# Density and lattice parameter a for crystals of space group P6_3/mcm that contain tin

The table lists density and lattice parameter a for 6 crystals of space group P6_3/mcm that contain tin, calculated with r2SCAN in VASP 6.6.1. Mean atomic mass: from the formula, not from the calculations.

| crystal | density (g/cm³) | mean atomic mass (u) | a (Å) |
|---|---|---|---|
| La5Sn3 | 6.283 | 131.3 | 9.516 |
| Y5Sn3 | 5.807 | 100.1 | 8.955 |
| Zr5AuSn3 | 8.524 | 112.1 | 8.746 |
| Zr5AlSn3 | 7.190 | 93.2 | 8.709 |
| Zr5Sn3O | 7.728 | 92.0 | 8.446 |
| Sc5Sn3 | 5.136 | 72.6 | 8.432 |

- Lattice parameter a: maximum 9.516 Å (La5Sn3), minimum 8.432 Å (Sc5Sn3).
- In most cases, the larger the lattice parameter a, the higher the mean atomic mass.
- Against the tendency: lattice parameter an 8.955 Å for Y5Sn3 and 8.746 Å for Zr5AuSn3, mean atomic mass 100.1 u and 112.1 u. The mean atomic mass of Y5Sn3 is thus lower despite its larger lattice parameter a.
- Lattice parameter a increases at every step down the group in the series Sc5Sn3 8.432 Å, Y5Sn3 8.955 Å, La5Sn3 9.516 Å.